Using the unnamed code at the HSE06 level, we have calculated the band gap, maximum zone-centre phonon frequency without LO shift and mean nearest-neighbour distance of 10 crystals of four elements. The results are collected in the table below.

| crystal | structure | band gap (eV) | max. phonon at Γ, no LO shift (cm⁻¹) | mean nearest-neighbour distance (Å) |
|---|---|---|---|---|
| Zr2SiGeO8 | I-4m2 | 6.5 | 982.4 | 1.76 |
| SrBiAsO6 | P312 | 3.4 | 683.0 | 1.95 |
| HfTiZn2O6 | R3 | 4.9 | 778.2 | 1.96 |
| Lu2TaN3O | Immm | 1.2 | 806.9 | 2.04 |
| KSrTi2O6 | P4/mmm | 0.0 | 738.8 | 2.11 |
| Ba2TaGaO6 | Fm-3m | 5.6 | 806.9 | 2.17 |
| Ca2AuBrO2 | R-3m | 4.1 | 609.4 | 2.28 |
| NaZn2AlTe4 | I-42m | 2.1 | 315.6 | 2.68 |
| SiGePb6O2 | P4/mmm | 0.0 | 361.0 | 2.68 |
| BaIn2AuGe | I4mm | 0.0 | 180.2 | 2.86 |

A larger mean nearest-neighbour distance is, for the most part, accompanied by a lower maximum zone-centre phonon frequency without LO shift. One exception is Ba2TaGaO6 relative to SrBiAsO6. The mean nearest-neighbour distance is 2.17 Å for Ba2TaGaO6 and 1.95 Å for SrBiAsO6, but the maximum zone-centre phonon frequency without LO shift of Ba2TaGaO6, 806.9 cm⁻¹, is higher than the 683.0 cm⁻¹ of SrBiAsO6. Values of the mean nearest-neighbour distance range from 1.76 Å for Zr2SiGeO8 to 2.86 Å for BaIn2AuGe.